## Calculated lattice parameter b, mean nearest-neighbour distance and Poisson's ratio of crystals of space group Pm

This table brings together the lattice parameter b, mean nearest-neighbour distance and Poisson's ratio of 6 crystals of space group Pm. The numbers come from calculations with r2SCAN+D3(BJ) in VASP.

\begin{tabular}{lrrr}
\hline
crystal & b (Å) & mean nearest-neighbour distance (Å) & Poisson's ratio \\
\hline
Al4Ga2Sb3As2P & 4.14 & 2.4884 & 0.254 \\
Al4Ga2Sb3P3 & 4.09 & 2.4499 & 0.256 \\
Al4Ga2Sb3As3 & 4.17 & 2.5135 & 0.257 \\
Hg4SeS3 & 6.46 & 2.3926 & 0.308 \\
Au2C2SN2O & 6.21 & 1.4497 & 0.362 \\
Ag2C2SN2O & 6.36 & 1.4776 & 0.383 \\
\hline
\end{tabular}

There is a general tendency for a larger mean nearest-neighbour distance to come with a lower Poisson's ratio, with some exceptions. Compare Al4Ga2Sb3As3 with Al4Ga2Sb3As2P: the mean nearest-neighbour distance is larger for Al4Ga2Sb3As3 (2.5135 Å against 2.4884 Å), while the Poisson's ratio is higher (0.257 against 0.254). Splitting the table helps here: crystals that contain sulfur (3 of them) average 0.351 in Poisson's ratio, the remaining ones 0.256.